# Crystals of space group I-42d and their calculated maximum zone-centre phonon frequency without LO shift, formation energy, mean nearest-neighbour distance and minimum optical phonon frequency

The following values of maximum zone-centre phonon frequency without LO shift, formation energy, mean nearest-neighbour distance and minimum optical phonon frequency were obtained from PET-MAD-S 1.6 calculations in UPET for 9 crystals of space group I-42d.

| crystal | max. phonon at Γ, no LO shift (cm⁻¹) | formation energy (eV/atom) | mean nearest-neighbour distance (Å) | min. optical phonon at Γ (cm⁻¹) |
|---|---|---|---|---|
| Hf2SiN4 | 850.8 | -1.63 | 1.838 | 100.41 |
| Hf2GeN4 | 813.3 | -1.26 | 1.918 | 88.72 |
| MgGeAs2 | 292.1 | -0.35 | 2.487 | 79.20 |
| Cu2TeS | 321.0 | -0.20 | 2.313 | 68.57 |
| InCuTe2 | 173.3 | -0.37 | 2.644 | 52.53 |
| ScCuTe2 | 236.3 | -0.76 | 2.655 | 45.05 |
| NaAlTe2 | 329.7 | -0.85 | 2.745 | 38.64 |
| GePbP2 | 371.4 | 0.08 | 2.484 | 38.20 |
| AgInTe2 | 159.4 | -0.38 | 2.802 | 27.12 |

The mean nearest-neighbour distance ranges from 1.838 Å for Hf2SiN4 to 2.802 Å for AgInTe2. The mean nearest-neighbour distance broadly runs against the minimum optical phonon frequency: where the minimum optical phonon frequency is higher, the mean nearest-neighbour distance is mostly smaller. An exception is found in InCuTe2 and GePbP2: although the minimum optical phonon frequency of InCuTe2 is higher (52.53 cm⁻¹ against 38.20 cm⁻¹), its mean nearest-neighbour distance is larger than that of GePbP2 (2.644 Å against 2.484 Å).